The values in the table below are the mean nearest-neighbour distance and density of states near the Fermi level of 21 films with (100) faces, calculated with PBEsol using the unnamed code.

| crystal | crystal structure | film | mean nearest-neighbour distance (Å) | DOS within 0.2 eV of the Fermi level (states/eV per atom) |
|---|---|---|---|---|
| Fe2Ru5B14(100) | – | 10 Å, Fe at the surface | 1.87 | 0.39 |
| Hf2TiN3(100) | P2_1/m | 10.8 Å | 2.10 | 0.40 |
| Ni2PtRu3(100) | Pmma | 5.6 Å | 2.51 | 1.60 |
| Ta6Nb(100) | – | 10 Å, Ta at the surface | 2.75 | 1.27 |
| LaYMg4Zn4(100) | – | 9 Å, Y at the surface | 2.70 | 0.73 |
| Ir2Ru5B14(100) | – | 10 Å, Ir at the surface | 1.90 | 0.27 |
| ThPt2B2C(100) | I4/mmm | 3.8 Å | 1.87 | 0.49 |
| LaMg4ScZn4(100) | – | 9 Å, Sc at the surface | 2.68 | 0.72 |
| Nb8Sn(100) | I4/mmm | 9.8 Å | 2.72 | 1.23 |
| Gd2CuO4(100) | I4/mmm | 7.7 Å | 2.06 | 0.41 |
| YPd2Ge2(100) | I4/mmm | 6.3 Å | 2.56 | 0.78 |
| Ta5NbV(100) | – | 10 Å, V at the surface | 2.70 | 1.28 |
| LaCeMg4Zn4(100) | – | 9 Å, Ce at the surface | 2.71 | 1.55 |
| LaMg2Zn2(100) | – | 9 Å, La at the surface | 2.72 | 0.83 |
| Li2InSbSe4(100) | I-4m2 | 13.9 Å | 2.69 | 0.08 |
| Ca2CuCl2O2(100) | I4/mmm | 3.8 Å | 2.25 | 0.22 |
| Co2Ru5B14(100) | – | 10 Å, Co at the surface | 1.87 | 0.31 |
| Fe3Ni2Pt(100) | Pmma | 5.5 Å | 2.46 | 1.03 |
| ZrTa5Nb(100) | – | 10 Å, Zr at the surface | 2.78 | 1.33 |
| RuB2(100) | Pmmn | 5.7 Å | 1.85 | 0.36 |
| HfTa5Nb(100) | – | 10 Å, Hf at the surface | 2.78 | 1.41 |

The highest density of states near the Fermi level belongs to Ni2PtRu3(100) and the lowest density of states near the Fermi level belongs to Li2InSbSe4(100), with values of 1.60 states/eV per atom and 0.08 states/eV per atom. The density of states near the Fermi level and the mean nearest-neighbour distance broadly go together here, so that a higher density of states near the Fermi level usually comes with a larger mean nearest-neighbour distance. Not every pair fits, though. ThPt2B2C(100) has a density of states near the Fermi level of 0.49 states/eV per atom and Li2InSbSe4(100) one of 0.08 states/eV per atom, so ThPt2B2C(100) is the one with the higher density of states near the Fermi level, and still its mean nearest-neighbour distance of 1.87 Å is smaller than the 2.69 Å of Li2InSbSe4(100). Averaged over the 5 crystals that contain niobium, the density of states near the Fermi level is 1.30 states/eV per atom, compared with 0.64 states/eV per atom for the rest.